This table gives the minimum direct gap and mean nearest-neighbour distance of 16 films with (100) faces. Every value was computed with PBE using VASP.

| crystal | crystal structure | film | minimum direct gap (eV) | mean nearest-neighbour distance (Å) |
|---|---|---|---|---|
| TiO2(100) | – | 9 Å, O at the surface | 2.4 | 1.86 |
| Zr2SiSnO8(100) | I-4m2 | 6.8 Å | 2.4 | 1.86 |
| ScGaO3(100) | C2/m | 6.3 Å | 3.5 | 1.90 |
| ZrTiO4(100) | P-42_1m | 9.5 Å | 2.9 | 1.90 |
| MgF2(100) | rutile | 7.0 Å | 6.5 | 1.96 |
| ZrO2(100) | Pca2_1 | 8.0 Å | 3.7 | 2.02 |
| Sr2ZrHfO6(100) | I4/m | 8.7 Å | 3.7 | 2.13 |
| MgZnO2(100) | C2/m | 12.9 Å | 2.3 | 2.13 |
| Al5AsP3N(100) | – | 8 Å, N at the surface | 1.5 | 2.20 |
| Zn5TeSe2S2(100) | I-4m2 | 4.0 Å | 1.8 | 2.36 |
| Al5As2P3(100) | – | 8 Å, As at the surface | 1.4 | 2.37 |
| GaIn4As5(100) | Imm2 | 4.3 Å | 1.6 | 2.56 |
| In3SbAsP(100) | Imm2 | 6.6 Å | 0.6 | 2.67 |
| Al2GaIn2Sb5(100) | Imm2 | 4.5 Å | 1.3 | 2.69 |
| In5Sb2As3(100) | Imm2 | 9.0 Å | 0.7 | 2.70 |
| Cd3Hg2Te4Se(100) | I-4m2 | 9.3 Å | 0.9 | 2.77 |

Crystals with a larger mean nearest-neighbour distance mostly have a smaller minimum direct gap, though there are exceptions. For ZrO2(100) (mean nearest-neighbour distance 2.02 Å, minimum direct gap 3.7 eV) and TiO2(100) (mean nearest-neighbour distance 1.86 Å, minimum direct gap 2.4 eV), the tendency fails: the larger mean nearest-neighbour distance belongs to ZrO2(100), yet its minimum direct gap is larger.